# Computed values of net spin moment per atom and degree of spin polarisation near the Fermi level for crystals with the rock-salt structure

The table below lists the net spin moment per atom and degree of spin polarisation near the Fermi level of 7 crystals with the rock-salt structure, as I calculated them with PBE in PySCF 2.15.1. I did not calculate the mean atomic mass. It follows directly from the formula of each crystal.

| crystal | net moment per atom (μB) | mean atomic mass (u) | degree of spin polarisation (%) |
|---|---|---|---|
| TbO | 3.1 | 87 | 18 |
| NdS | 1.8 | 88 | 81 |
| ErSb | 1.4 | 145 | 94 |
| ErAs | 1.4 | 121 | 96 |
| ErS | 1.2 | 100 | 97 |
| PrP | 1.0 | 86 | 98 |
| TmN | 1.0 | 91 | 99 |

In most pairs of crystals, the one with the larger net spin moment per atom has the lower degree of spin polarisation near the Fermi level.